Computed band gap, shear modulus and minimum optical phonon frequency for a set of crystals that contain scandium

For 11 crystals that contain scandium, the band gap, shear modulus and minimum optical phonon frequency were calculated with PBEsol in VASP 6.6.1 and are given in the table.

```
crystal,structure,band gap (eV),shear modulus (GPa),min. optical phonon at Γ (cm⁻¹)
ScAlIn2O6,P4/mmm,0.000,56.51,-387.1
ScTi2N,P6_3/mmc,0.000,68.93,59.2
YSc2N3,I4/mmm,0.000,145.92,65.2
Sc3Al3InN7,I4mm,0.176,152.46,75.5
ScCuTeS,Pmm2,0.000,37.43,86.0
ScCoSn,Fmmm,0.000,22.75,104.3
Sc2CdO4,spinel,2.785,57.05,123.0
YScV2O8,I-4,2.431,55.39,155.9
ScZn2PN4,I-4,2.167,70.54,161.4
ScSi,Cmcm,0.000,73.36,187.5
Sc2AsS,R-3m,0.000,63.95,190.7
```

Of all entries, Sc3Al3InN7 has the highest shear modulus, at 152.46 GPa, and ScCoSn the lowest, at 22.75 GPa. In this table, shear modulus and band gap show no clear relation. Nearly equal shear modulus does not mean nearly equal band gap. For ScAlIn2O6 and Sc2CdO4 the shear modulus is 56.51 GPa and 57.05 GPa, the band gap 0.000 eV and 2.785 eV. A negative value in the phonon column marks an imaginary frequency. The structure in this form is therefore not stable.